## Table of band gap and mean nearest-neighbour distance for crystals that contain sulfur

PBEsol calculations in GPAW give the band gap and mean nearest-neighbour distance of the 18 crystals that contain sulfur listed here.

```
crystal              band gap (eV)  mean nearest-neighbour distance (Å)
ZrS (WC type)                0.000                               2.6078
Ba2CaReS6 (I4/m)             0.000                               2.5364
GaInCdS4 (Ama2)              1.179                               2.3436
Zn2Be2Te2SeS (P3m1)          1.023                               2.3611
Ge4TeSe2S (C2/m)             0.000                               2.7635
Ga2Tl2SeS3 (Pma2)            0.370                               2.5391
AlAgS2 (R-3m)                1.579                               2.3485
Rb4B4Se5S7 (P1)              1.800                               2.2456
CaGeCS (Pmm2)                0.174                               2.1838
HfZnCu2S4 (I-42m)            1.224                               2.3062
Ca4As2S (P3m1)               0.000                               2.7300
MgCd3Se2S2 (Amm2)            1.069                               2.5217
Cs2HgTeS (Pmc2_1)            1.713                               2.8918
Na4SeS5 (Cm)                 0.956                               2.4691
AgBiSeS (P2_1/m)             0.156                               2.7696
Mg3TeSeS (P3m1)              1.415                               2.5480
Cs3CuS (P6_3/mmc)            1.719                               3.4018
Zn3HgS4 (Pm)                 1.110                               2.3418
```

The band gap does not follow the mean nearest-neighbour distance in any clear way here. For Ga2Tl2SeS3, mean nearest-neighbour distance 2.5391 Å and band gap 0.370 eV, for Mg3TeSeS, 2.5480 Å and 1.415 eV: close in mean nearest-neighbour distance, clearly apart in band gap. Band gaps calculated with PBEsol are usually smaller than measured ones.